### A table of maximum atomic spin moments for crystals of space group C2/m

Below are the maximum atomic spin moments of 11 crystals of space group C2/m. They come from LDA calculations in GPAW 26.7.0. The structures come from an earlier relaxation with PBE. The mean atomic mass is not a calculated result. It follows from the formula.

| crystal | mean atomic mass (u) | max. spin moment of an atom (μB) |
|---|---|---|
| FeAu3 | 161.7 | 2.909 |
| CoRh | 80.9 | 1.506 |
| HfRuPb2O6 | 79.0 | 1.324 |
| Cr3Se4 | 67.4 | 3.063 |
| Al4Co2NiCuRu4 | 62.7 | 0.750 |
| NaCrSe2 | 58.2 | 2.718 |
| Ba2ZrRuO6 | 56.3 | 0.842 |
| TiCu | 55.7 | 0.001 |
| Sr2HfRuO6 | 55.1 | 1.361 |
| V2NiSnO8 | 33.9 | 1.511 |
| NaCrO2 | 26.7 | 2.571 |

We find no clear link between maximum atomic spin moment and mean atomic mass in these crystals. The mean maximum atomic spin moment is 2.784 μB among the 3 crystals that contain chromium and 1.275 μB among the remaining ones.